## Results for point defects in crystals that contain aluminium: density of states near the Fermi level and defect formation energy

This table holds density of states near the Fermi level and defect formation energy of 8 point defects in crystals that contain aluminium, all worked out by calculation in the unnamed code with PBEsol.

```
crystal,crystal structure,defect,DOS within 0.4 eV of the Fermi level (states/eV per atom),defect formation energy (eV)
AlP,NiAs type,"P interstitial, cell of 49 atoms",0.14,2.07
AlMoB,Cmcm,"Al-on-B antisite, cell of 30 atoms",0.22,2.92
ZrAl3,I4/mmm,"C interstitial, cell of 41 atoms",0.28,1.41
Al7Si,P4/mmm,"Al-on-Si antisite, cell of 32 atoms",0.37,-0.33
AlNi,CsCl type,"B interstitial, cell of 33 atoms",0.40,3.02
Al7AgPt5Ru2,R3m,"Ru vacancy (site 1 of 2), cell of 44 atoms",0.56,0.69
Ti3Al2Mo,P-3m1,"Al vacancy, cell of 53 atoms",0.65,2.65
AlFe3,Cu3Au type,"Fe-on-Al antisite, cell of 32 atoms",0.88,1.05
```

The lowest defect formation energy is that of the Al-on-Si antisite in Al7Si, -0.33 eV. The highest is that of the B interstitial in AlNi, 3.02 eV. No clear pattern links the defect formation energy to the density of states near the Fermi level among these crystals.

Each defect is neutral, and its energy assumes that atoms come from or go to the pure elements.